**Crystals of space group P-43m that contain selenium, calculated mean nearest-neighbour distance and Grüneisen parameter**

I calculated the mean nearest-neighbour distance and Grüneisen parameter for 8 crystals of space group P-43m that contain selenium with PET-OMAD-S, using UPET, and list the results below. Unlike the other columns, the mean atomic mass is fixed by the formula.

| crystal | mean nearest-neighbour distance (Å) | Grüneisen parameter at 300 K | mean atomic mass (u) |
|---|---|---|---|
| Zn3HgSe4 | 2.474 | 0.695 | 89.1 |
| KNa7Se4 | 2.956 | 1.441 | 43.0 |
| ZnBe3Se4 | 2.262 | 0.809 | 51.0 |
| Zn4Se3S | 2.377 | 0.806 | 66.3 |
| Cd4Te3Se | 2.719 | 0.366 | 113.9 |
| Na7LiSe4 | 2.870 | 1.510 | 40.3 |
| Cd4Se3S | 2.574 | 0.369 | 89.8 |
| Zn3BeSe4 | 2.322 | 0.838 | 65.1 |

On the whole, the Grüneisen parameter falls as the mean atomic mass rises, though not for every pair. Zn3BeSe4 and ZnBe3Se4 go against this: Zn3BeSe4 has the higher mean atomic mass of the two (65.1 u against 51.0 u), yet its Grüneisen parameter is larger (0.838 against 0.809). At the top end of Grüneisen parameter is Na7LiSe4 with 1.510. At the bottom end is Cd4Te3Se with 0.366.